## The density and lattice parameter a of crystals of space group Pn-3m

Listed here are 6 crystals of space group Pn-3m with their density and lattice parameter a, all calculated with PW91 using SIESTA.

```
crystal,density (g/cm³),a (Å)
Mg3As2,3.007,6.2657
Mg3Sb2,3.487,6.7043
Zn3As2,5.417,5.9637
Zn3Bi2,7.276,6.5444
Mg3P2,1.988,6.0851
Zn3P2,4.543,5.7355
```

Judged from this table, density and lattice parameter a are not related in any obvious manner. The lattice parameter a grows with every step down the group, as the series Mg3P2 6.0851 Å, Mg3As2 6.2657 Å, Mg3Sb2 6.7043 Å shows.